### Crystals of space group P2_1/c that contain oxygen: maximum atomic spin moment, volume per atom and formation energy

Here are 9 crystals of space group P2_1/c that contain oxygen. For each one the table gives the maximum atomic spin moment, volume per atom and formation energy. These are calculated values, from PBE+U runs in VASP 6.6.1.

<table>
<tr><th>crystal</th><th>max. spin moment of an atom (μB)</th><th>volume per atom (Å³)</th><th>formation energy (eV/atom)</th></tr>
<tr><td>Cs6Cr2O7</td><td>1.95</td><td>24.5</td><td>−1.88</td></tr>
<tr><td>Rb6Cr2O7</td><td>1.94</td><td>21.5</td><td>−1.89</td></tr>
<tr><td>K6Cr2O7</td><td>1.94</td><td>19.2</td><td>−1.93</td></tr>
<tr><td>V2Fe2Sb2O9</td><td>4.29</td><td>14.0</td><td>−1.96</td></tr>
<tr><td>La2MnFeO6</td><td>4.23</td><td>12.6</td><td>−2.93</td></tr>
<tr><td>Gd2ZnPtO6</td><td>6.84</td><td>12.3</td><td>−2.60</td></tr>
<tr><td>Ca2LuVO6</td><td>0.00</td><td>12.3</td><td>−3.26</td></tr>
<tr><td>Ca2NbMnO6</td><td>3.84</td><td>12.1</td><td>−3.01</td></tr>
<tr><td>Gd2MnCoO6</td><td>6.85</td><td>11.6</td><td>−2.82</td></tr>
</table>

The volume per atom ranges from 11.6 Å³ for Gd2MnCoO6 to 24.5 Å³ for Cs6Cr2O7. Crystals with a higher formation energy tend to have a larger volume per atom as well. The rule is not strict. Gd2MnCoO6 is an exception. Its formation energy is higher than that of Ca2LuVO6 (−2.82 eV/atom against −3.26 eV/atom). Yet its volume per atom is smaller: 11.6 Å³ against 12.3 Å³. Take the averages. The 3 crystals that contain chromium come to 21.7 Å³ in volume per atom, and the rest to 12.5 Å³. Compare K6Cr2O7 and V2Fe2Sb2O9. The formation energy is nearly equal, −1.93 eV/atom against −1.96 eV/atom, but the volume per atom is not: 19.2 Å³ for K6Cr2O7, 14.0 Å³ for V2Fe2Sb2O9. Look at this series, where one element moves down a group: K6Cr2O7 19.2 Å³, Rb6Cr2O7 21.5 Å³, Cs6Cr2O7 24.5 Å³. The volume per atom rises at every step.